### Change in volume per atom and distance to the site's neighbours of potassium-doped crystals

The following table gives calculated values of change in volume per atom and distance to the site's neighbours for 8 potassium-doped crystals. All values were obtained with PET-OMat-S+D3(BJ) in UPET.

```
crystal    crystal structure                     defect  change in volume (%)  mean distance to neighbours (Å)
SrMoO4                I4_1/a  K-doped, cell of 48 atoms                 1.098                           2.7125
Sr3Sc2O6              I4/mmm  K-doped, cell of 33 atoms                 0.889                           2.7343
SrH2                    Pnma  K-doped, cell of 24 atoms                 0.687                           2.7325
BaSrF4                  R-3m  K-doped, cell of 24 atoms                 0.120                           2.7436
RbCdF3      cubic perovskite  K-doped, cell of 40 atoms                -0.280                           3.1338
BaZrO3      cubic perovskite  K-doped, cell of 35 atoms                -0.521                           3.0242
BaSrTi2O6                 Cm  K-doped, cell of 40 atoms                -0.741                           2.8575
CsRb3H4                Pm-3m  K-doped, cell of 32 atoms                -2.559                           2.8532
```

Within this set, the largest change in volume per atom belongs to K-doped SrMoO4 (1.098 %), while the smallest change in volume per atom is found for K-doped CsRb3H4 (-2.559 %). In general, the distance to the site's neighbours decreases as the change in volume per atom increases, although the correspondence is not strict. K-doped RbCdF3 departs from this trend. Its change in volume per atom is larger than that of K-doped CsRb3H4 (-0.280 % against -2.559 %), yet its distance to the site's neighbours is larger (3.1338 Å against 2.8532 Å). Of the crystals in the table, 5 contain strontium. Their mean change in volume per atom is 0.411 %, while that of the remaining crystals is -1.120 %.